Minimum direct gap, density and lattice parameter a of crystals with the cubic perovskite structure

The table below collects the minimum direct gap, density and lattice parameter a for 8 crystals with the cubic perovskite structure, computed with WC in ABINIT 10.8.3. One column doesn't come from the calculations at all. The mean atomic mass follows directly from each formula.

\begin{tabular}{lrrrr}
\hline
crystal & minimum direct gap (eV) & density (g/cm³) & a (Å) & mean atomic mass (u) \\
\hline
CsPbI3 & 1.215 & 4.8 & 6.2792 & 144.2 \\
CsGeI3 & 0.348 & 4.8 & 5.8796 & 117.2 \\
RbGeI3 & 0.308 & 4.4 & 5.8636 & 107.8 \\
KGeI3 & 0.275 & 4.1 & 5.8489 & 98.5 \\
CsMgF3 & 6.858 & 4.8 & 4.1883 & 42.8 \\
BaTiO3 & 1.869 & 6.1 & 3.9823 & 46.6 \\
TiSnO3 & 1.074 & 6.0 & 3.9002 & 42.9 \\
AlBiO3 & 1.925 & 8.9 & 3.7555 & 56.8 \\
\hline
\end{tabular}

Nothing in the table has a minimum direct gap above that of CsMgF3, 6.858 eV, or below that of KGeI3, 0.275 eV. There's a trend here: go to a larger minimum direct gap and the density tends to be higher too. Take CsMgF3 and BaTiO3, though. The minimum direct gap of CsMgF3 is larger, 6.858 eV to 1.869 eV, but its density, at 4.8 g/cm³, is lower than the 6.1 g/cm³ of BaTiO3. Here is a group trend. Moving one element down its column of the periodic table, the minimum direct gap grows each time: KGeI3 0.275 eV, RbGeI3 0.308 eV, CsGeI3 0.348 eV. If we take just the 4 crystals that contain iodine, their minimum direct gap averages 0.536 eV, against 2.931 eV for the other crystals.